**Point defects in crystals that contain phosphorus: substitution energy and density of states near the Fermi level**

This entry collects the substitution energy and density of states near the Fermi level of 8 point defects in crystals that contain phosphorus. All values come from r2SCAN calculations run in VASP.

| crystal | crystal structure | defect | substitution energy (eV) | DOS within 0.4 eV of the Fermi level (states/eV per atom) |
|---|---|---|---|---|
| Ga6PN5 | P3m1 | O-doped, cell of 36 atoms | −0.7 | 0.1 |
| HgPt5P | P4/mmm | Au-doped, cell of 28 atoms | 0.1 | 0.4 |
| Ba3P | P6_3/mcm | Sr-doped, cell of 24 atoms | 0.1 | 1.1 |
| CuPSe | Pnma | Ni-doped, cell of 24 atoms | 0.2 | 0.3 |
| TiCrP | P-62m | Nb-doped, cell of 27 atoms | 0.5 | 0.6 |
| HfP | P6_3/mmc | Se-doped, cell of 32 atoms | 1.0 | 0.3 |
| AlP | NiAs type | Ge-doped, cell of 48 atoms | 1.9 | 0.2 |
| MgPt5P | P4/mmm | Cl-doped, cell of 28 atoms | 4.7 | 0.4 |

No consistent pattern links the density of states near the Fermi level to the substitution energy among these crystals. These are neutral defects, and each energy refers to exchanging atoms with the pure elements.